The table lists 10 point defects in crystals that contain indium together with their gap between filled and empty levels and defect formation energy, calculated with LDA in Quantum ESPRESSO.

```
crystal    crystal structure                                               defect  gap between filled and empty levels (eV)  defect formation energy (eV)
YScInN3                 P3m1                  Sc-on-In antisite, cell of 24 atoms                                      0.85                         −4.31
Al2GaInN4              P-42m                  Ga-on-In antisite, cell of 32 atoms                                      2.14                         −1.44
AlIn2Sb3                P3m1                  In-on-Al antisite, cell of 24 atoms                                      0.14                          0.07
GaInN2                  P3m1                  In-on-Ga antisite, cell of 36 atoms                                      0.40                          0.89
Al2GaInS6                 R3    In-on-Al antisite (site 1 of 2), cell of 30 atoms                                      1.57                          1.45
InAlSb2                P-4m2                         Al vacancy, cell of 31 atoms                                      0.00                          2.00
ScZnInO4                 R3m  O vacancy (next to 1 Sc and 3 Zn), cell of 27 atoms                                      1.12                          5.13
AlGaIn2N4                 Pm                    In interstitial, cell of 33 atoms                                      0.00                          7.28
YSc3InN5                  Cm           Sc vacancy (site 3 of 3), cell of 29 atoms                                      0.00                          9.58
MgGaInO4                 R3m                         Ga vacancy, cell of 27 atoms                                      0.00                          9.72
```

The gap between filled and empty levels and the defect formation energy tend to move in opposite directions across the table. The tendency does not hold for the O vacancy in ScZnInO4 and the In-on-Al antisite in AlIn2Sb3. With a gap between filled and empty levels of 1.12 eV, the O vacancy in ScZnInO4 exceeds the In-on-Al antisite in AlIn2Sb3 (0.14 eV), but the defect formation energy of the O vacancy in ScZnInO4, 5.13 eV, is higher than that of the In-on-Al antisite in AlIn2Sb3, 0.07 eV. Likewise, the In-on-Al antisite in Al2GaInS6 has a larger gap between filled and empty levels than the Sc-on-In antisite in YScInN3, at 1.57 eV compared with 0.85 eV, but the defect formation energy of the In-on-Al antisite in Al2GaInS6 (1.45 eV) is higher than that of the Sc-on-In antisite in YScInN3 (−4.31 eV). The defect energies are for neutral defects, with atoms exchanged with the pure elements.